**Table of lattice parameter c, minimum direct gap and lattice thermal conductivity at 300 K: crystals of space group Pmmm**

The following 6 crystals of space group Pmmm were calculated with PBEsol in VASP 6.6.1, and the table reports their lattice parameter c, minimum direct gap and lattice thermal conductivity at 300 K. Of the quantities listed, the mean atomic mass is the one determined by the formula and not by the calculations.

| crystal | mean atomic mass (u) | c (Å) | minimum direct gap (eV) | lattice thermal conductivity at 300 K (W/(m K)) |
|---|---|---|---|---|
| GeSn3O8 | 46.4 | 6.67 | 0.71 | 18.5 |
| GeSnO4 | 42.6 | 6.56 | 0.70 | 14.4 |
| Ge3SnO8 | 38.7 | 6.42 | 1.04 | 22.6 |
| MgZn3O4 | 35.6 | 6.02 | 1.37 | 10.2 |
| SiGe3O8 | 31.2 | 6.20 | 2.21 | 35.6 |
| SiGeO4 | 27.5 | 6.11 | 2.94 | 36.0 |

Taken as a whole, the entries with a larger minimum direct gap also show a higher lattice thermal conductivity at 300 K in most cases. One departure concerns MgZn3O4 and GeSn3O8. The minimum direct gap is 1.37 eV for MgZn3O4 and 0.71 eV for GeSn3O8, while the lattice thermal conductivity at 300 K is 10.2 W/(m K) and 18.5 W/(m K) respectively, so the lattice thermal conductivity at 300 K of MgZn3O4 is lower despite the larger minimum direct gap.